**Computed values of minimum direct gaps for crystals of space group P6_3/mmc**

The table lists the minimum direct gaps of 8 crystals of space group P6_3/mmc, as calculated with LDA in Quantum ESPRESSO. Structural relaxation was carried out in advance with r2SCAN+D3(BJ). Unlike the other values, the mean atomic mass follows from the chemical formula.

```
crystal	minimum direct gap (eV)	mean atomic mass (u)
InTe	0.2	121
InSe	0.2	97
InS	0.6	73
MoSe2	1.4	85
WSe2	1.5	114
GaS	1.5	51
MoS2	1.6	53
ScHO2	4.0	19
```

The mean atomic mass is mostly lower where the minimum direct gap is larger. An exception is formed by WSe2 and InS: the minimum direct gap of WSe2 (1.5 eV) is larger than that of InS (0.6 eV), yet its mean atomic mass (114 u) is higher than that of InS (73 u). A mean minimum direct gap of 0.3 eV is found for the 3 crystals that contain indium, compared with 2.0 eV for the remainder.